# Table of band gap and effective electron mass for crystals of space group R3m

The table below lists the band gap and effective electron mass of 16 crystals of space group R3m, calculated with PBE+D3(BJ) in CP2K 2026.2. Prior to these calculations, the structures had been relaxed with PBE. The mean atomic mass is obtained from the formula of each compound and is therefore not an outcome of the calculations.

\begin{tabular}{lrrr}
\hline
crystal & band gap (eV) & electron mass (mₑ) & mean atomic mass (u) \\
\hline
SnC & 1.423 & 0.118 & 65.36 \\
Cd4SeS3 & 0.627 & 0.094 & 78.10 \\
MgCd4Se5 & 0.710 & 0.077 & 86.88 \\
AlGa3In3P7 & 0.671 & 0.078 & 56.96 \\
Al4Ga3As7 & 0.751 & 0.056 & 60.11 \\
LiAlS2 & 1.405 & 0.271 & 24.51 \\
GaIn4P5 & 0.348 & 0.043 & 68.39 \\
Al3In2As3P2 & 0.716 & 0.077 & 59.73 \\
Al4GaAs5 & 1.133 & 0.087 & 55.23 \\
Al2AsP & 1.462 & 0.321 & 39.96 \\
Al2In3P5 & 1.158 & 0.103 & 55.33 \\
Al6GaAs7 & 1.209 & 0.098 & 54.00 \\
ZnAlGaO4 & 1.735 & 0.254 & 32.30 \\
GaAlP2 & 1.600 & 0.388 & 39.66 \\
ZnCd3Te3Se & 0.562 & 0.055 & 108.05 \\
Al3Ga2AsP4 & 1.238 & 0.357 & 41.92 \\
\hline
\end{tabular}

Crystals with a larger band gap tend to have a larger effective electron mass as well, although the relation is not strict. A counterexample is provided by Al4Ga3As7 and Cd4SeS3. The former has the larger band gap, 0.751 eV as opposed to 0.627 eV, but the smaller effective electron mass, 0.056 mₑ as opposed to 0.094 mₑ.